**A comparison of band gap, density and mean nearest-neighbour distance among crystals that contain aluminium**

For each of 12 crystals that contain aluminium, we calculated the band gap, density and mean nearest-neighbour distance with LDA, using CP2K 2026.2.

```
crystal      structure  band gap (eV)  density (g/cm³)  mean nearest-neighbour distance (Å)
VAlFe2         Heusler           0.00              7.2                                 2.42
Al2InSbAs2        P3m1           0.00              4.7                                 2.53
AlGa5In2As8         Cm           0.23              5.3                                 2.45
AlBiO3        P6_3/mmc           1.15              7.5                                 1.95
AlCuI3Br            Cm           0.43              5.4                                 2.64
YAlO3         P6_3/mmc           3.82              4.8                                 1.91
Al2Ge2Se2S3       P3m1           0.00              4.4                                 2.53
Al2In2SbAs3        R3m           0.00              5.0                                 2.52
Al5BP6              Cm           1.12              2.5                                 2.18
Al2SnPbO6        I-42m           0.44              7.7                                 1.98
AlCo             P2_13           0.00              6.3                                 2.33
CaAlAsO         P6_3mc           2.09              3.7                                 2.06
```

There is a general trend for the mean nearest-neighbour distance to fall as the band gap rises, although it does not hold for every crystal. Compare AlCuI3Br and VAlFe2. The band gap of AlCuI3Br (0.43 eV) is larger than that of VAlFe2 (0.00 eV), but the mean nearest-neighbour distance of AlCuI3Br (2.64 Å) is larger than that of VAlFe2 (2.42 Å). The same kind of exception appears for AlGa5In2As8 and AlCo. With 0.23 eV, AlGa5In2As8 has a larger band gap than AlCo, which has 0.00 eV. Even so, the mean nearest-neighbour distance of AlGa5In2As8 (2.45 Å) is larger than that of AlCo (2.33 Å). The band gaps here were calculated with LDA, which usually gives values smaller than measured ones.